### The work function and density of states near the Fermi level of single layers as calculated

For 14 single layers, the following table gives the work function and density of states near the Fermi level. These values come from calculations with r2SCAN, carried out in GPAW 26.7.0. Before these calculations, the crystal structures had been relaxed with a different method, namely PBEsol.

| crystal | work function (eV) | DOS within 0.2 eV of the Fermi level (states/eV per atom) |
|---|---|---|
| HfPbPBr | 4.1 | 0.4 |
| ZrPbPBr | 4.3 | 0.4 |
| ZrHfBi2ICl | 4.4 | 0.4 |
| TiBrO | 4.8 | 0.5 |
| CuO | 4.8 | 0.4 |
| TiTe2 | 4.9 | 0.4 |
| NbSnTe4 | 5.0 | 0.3 |
| Pt2WS6 | 5.1 | 0.6 |
| TiMo2Se6 | 5.3 | 0.2 |
| NbSnSe4 | 5.4 | 0.4 |
| NbSnS4 | 5.7 | 0.4 |
| TiSnSe4 | 5.9 | 0.2 |
| HfSnSe4 | 6.0 | 0.1 |
| HfWS4 | 6.2 | 0.5 |

In this table, the work function and the density of states near the Fermi level show no clear relation to each other. Among the crystals in the table, 3 contain bromine. Their mean work function is 4.4 eV, whereas the mean for the others is 5.3 eV. Of all the crystals in the table, HfWS4 has the largest work function, at 6.2 eV, whereas HfPbPBr has the smallest work function, at 4.1 eV.